Below are 10 crystals that contain silicon with their effective electron mass and band gap, all calculated with PBEsol+D3 using SIESTA 5.4.2. A separate method, PBE, was used to relax the structures first.

```
crystal     structure  electron mass (mₑ)  band gap (eV)
SiO2           P3_121                0.71          5.771
Si3Ge2O10          C2                0.92          4.567
Si2GeO6            C2                0.73          4.520
MgSiN2         Pna2_1                0.34          3.989
Si2Ge2SN4O         Cm                0.50          3.266
Si3Ge3N8           R3                0.37          2.857
SiGeSN2            Cm                0.52          2.796
Zn4SiGeO8         I-4                0.28          2.224
Si3GeSn2N8         C2                0.28          1.696
Si2GeSn3N8         Pm                0.24          1.048
```

The largest band gap belongs to SiO2, at 5.771 eV, and the smallest band gap to Si2GeSn3N8, at 1.048 eV. Crystals with a larger band gap mostly have a larger effective electron mass. MgSiN2 breaks this tendency: its band gap is larger than that of SiGeSN2 (3.989 eV against 2.796 eV), yet its effective electron mass is smaller (0.34 mₑ against 0.52 mₑ). The 6 crystals that contain nitrogen have a mean band gap of 2.609 eV, the others one of 4.271 eV.